Calculated mean nearest-neighbour distance and formation energy for crystals of three elements

Listed here are 15 crystals of three elements together with their mean nearest-neighbour distance and formation energy, which were obtained from MACE-MPA-0 calculations in MACE 0.3.16. Mean atomic masses were obtained from the formulas and are not outputs of the calculations.

```
crystal   structure  mean nearest-neighbour distance (Å)  formation energy (eV/atom)  mean atomic mass (u)
ScTiO3          R3m                                1.953                     -3.0054                    28
ScTiN2         Pmmn                                2.150                     -1.8763                    30
Zn3CdO4        P3m1                                2.020                     -1.4343                    47
TaNb2N3       P-6m2                                2.222                     -1.0906                    68
LaPt2Si2     I4/mmm                                2.635                     -1.0448                   117
Ca2HN         P-3m1                                2.492                     -0.7654                    24
ZrSnS4        P-4m2                                2.523                     -0.7275                    56
TaAlFe2     Heusler                                2.561                     -0.4187                    80
ZrVH4          R-3m                                1.896                     -0.3811                    24
Pb5Te4S         R3m                                3.022                     -0.2804                   158
TlAgTe        P-6m2                                3.062                     -0.2262                   147
NiPd3Si8       Pmmm                                2.428                     -0.2152                    50
Hg5Se2S3        R3m                                2.623                     -0.1635                   126
Fe2CoPt        Pmmm                                2.563                     -0.0984                    91
GePb2C        P-4m2                                2.464                      0.8879                   125
```

Among these crystals, TlAgTe has the largest mean nearest-neighbour distance, 3.062 Å, and ZrVH4 the smallest mean nearest-neighbour distance, 1.896 Å. Moving to entries with a higher mean atomic mass, one usually finds that the mean nearest-neighbour distance is larger as well. One deviation concerns Zn3CdO4 and Ca2HN, where the mean atomic mass is higher for Zn3CdO4 (47 u, compared with 24 u for Ca2HN) but the mean nearest-neighbour distance of Zn3CdO4 (2.020 Å) is smaller than that of Ca2HN (2.492 Å).